## Calculated band gaps of crystals of four elements

We calculated the band gaps of 10 crystals of four elements with optB86b-vdW, using VASP, and collect the results here. Structure relaxation had been done separately, with r2SCAN+D3(BJ). The mean atomic mass is included for reference and follows from the formula, not from any calculation.

| crystal | band gap (eV) | mean atomic mass (u) |
|---|---|---|
| ZrTi3Se4S4 (Cm) | 0.00 | 56.58 |
| NbWMo2S8 (Imm2) | 0.00 | 60.43 |
| WMo3Se4S4 (Cm) | 0.88 | 76.32 |
| WMo3Te2S6 (Imm2) | 0.36 | 76.60 |
| WMoSe2S2 (Pm) | 0.85 | 83.64 |
| WMoSe2S2 (Cm) | 0.87 | 83.64 |
| ZrHf3Se3S5 (Cm) | 0.56 | 85.33 |
| WMo3Se7S (Cm) | 0.87 | 88.05 |
| ReMo3Te4S4 (Pm) | 0.00 | 92.73 |
| Bi3SbTe2Se4 (Cm) | 0.36 | 131.98 |

Sorting the crystals by band gap does not put them in any recognizable order of mean atomic mass. Taking only the 7 crystals that contain selenium, the mean band gap is 0.63 eV. The remaining crystals average 0.12 eV.